### Screening of crystals that contain sulfur by volume per atom and band gap

This table brings together the volume per atom and band gap of 12 crystals that contain sulfur. The numbers come from calculations with PBEsol in VASP.

```
crystal        structure  volume per atom (Å³)  band gap (eV)
MgCd3S4           P2_1/m                19.198          0.508
NiCu2SnS4            I-4                18.396          0.000
ZnAu2SiSe2S2          C2                21.635          0.622
ZnSn3S4            Pm-3m                21.825          0.000
Ge3Sn2Te2Se2S         Cm                25.327          0.187
K2ZrSb2S6            P-3                26.481          1.528
AgBiSCl2            Cmcm                23.252          1.051
Pd4Se5S3              R3                18.420          0.000
Cu4TeSeS2           P3m1                19.072          0.000
SeS               P4/mmm                19.130          0.000
K3NaH4S4              P1                27.969          3.011
Cd5PbTeS5             Cm                27.145          1.184
```

The largest volume per atom belongs to K3NaH4S4 and the smallest volume per atom to NiCu2SnS4, with 27.969 Å³ and 18.396 Å³ respectively. Crystals with a larger band gap mostly have a larger volume per atom as well, though the trend is not strict. Compare MgCd3S4 with ZnSn3S4: the band gap is larger for MgCd3S4 (0.508 eV against 0.000 eV), while the volume per atom is smaller (19.198 Å³ against 21.825 Å³).